### Band gap, ionisation energy and electron affinity of films that contain magnesium from calculation

Using VASP 6.6.1, we computed the band gap, ionisation energy and electron affinity of 7 films that contain magnesium at the HSEsol level. The results are listed in the table. The structures entering the calculations were taken from an earlier relaxation with HSE06.

```
crystal           crystal structure    film  band gap (eV)  ionisation energy (eV)  electron affinity (eV)
Mg6Se5S(010)                   C2/m   5.7 Å           0.97                   5.105                     4.1
Sr2MgSb2(010)                Cmc2_1   8.8 Å           1.33                   3.394                     2.1
Mg2Zn2HgSe5(100)              I-4m2   8.3 Å           2.21                   6.130                     3.9
MgSnPbSe3(11-20)               P3m1   4.1 Å           2.50                   5.541                     3.0
Mg2ZnCdO4(11-20)               P3m1   6.7 Å           2.98                   6.489                     3.5
MgCN2(11-20)               P6_3/mmc   8.1 Å           4.29                   5.964                     1.7
MgS(11-20)                 wurtzite  14.1 Å           4.41                   7.187                     2.8
```

A larger band gap is, for most of the crystals, accompanied by a higher ionisation energy. Comparing Sr2MgSb2(010) and Mg6Se5S(010) shows a deviation from this behaviour, since Sr2MgSb2(010) combines a larger band gap (1.33 eV against 0.97 eV) with an ionisation energy that is lower (3.394 eV against 5.105 eV). The highest ionisation energy in the table belongs to MgS(11-20) (7.187 eV) and the lowest ionisation energy to Sr2MgSb2(010) (3.394 eV).